On the effective hole mass and effective electron mass of crystals of space group Pm

The table below lists the effective hole mass and effective electron mass of 11 crystals of space group Pm, which I calculated with PBEsol in VASP. These values rest on structures that had already been relaxed, using PBE rather than the present method. One column differs from the others: the mean atomic mass is given by the formula, not by the calculations.

| crystal | hole mass (mₑ) | electron mass (mₑ) | mean atomic mass (u) |
|---|---|---|---|
| Be2AlGa3O8 | 2.857 | 0.372 | 27.3 |
| Be2Al3GaO8 | 2.432 | 0.428 | 21.2 |
| Si2GeSnO8 | 1.405 | 0.298 | 31.3 |
| YAl2InN4 | 1.336 | 0.201 | 39.2 |
| HfSi4GeN8 | 1.245 | 0.654 | 34.0 |
| Si2GeN4 | 1.181 | 0.394 | 26.4 |
| Si7SnC8 | 0.656 | 0.349 | 25.7 |
| MgZn7O8 | 0.507 | 0.160 | 38.1 |
| Mg3Cd5O8 | 0.458 | 0.160 | 47.7 |
| Si13Ge3 | 0.185 | 0.264 | 36.4 |
| AlGa4In3P8 | 0.176 | 0.089 | 56.1 |

As a rough rule, the larger the effective hole mass, the larger the effective electron mass, with some exceptions. Compare Be2AlGa3O8 and HfSi4GeN8. The effective hole mass is 2.857 mₑ for Be2AlGa3O8 and 1.245 mₑ for HfSi4GeN8, the effective electron mass 0.372 mₑ and 0.654 mₑ. Here the crystal with the larger effective hole mass has the smaller effective electron mass, contrary to the trend. At one end of the range in effective hole mass stands Be2AlGa3O8 with 2.857 mₑ, at the other AlGa4In3P8 with 0.176 mₑ. The 3 crystals that contain gallium have a mean effective hole mass of 1.822 mₑ, the others one of 0.872 mₑ.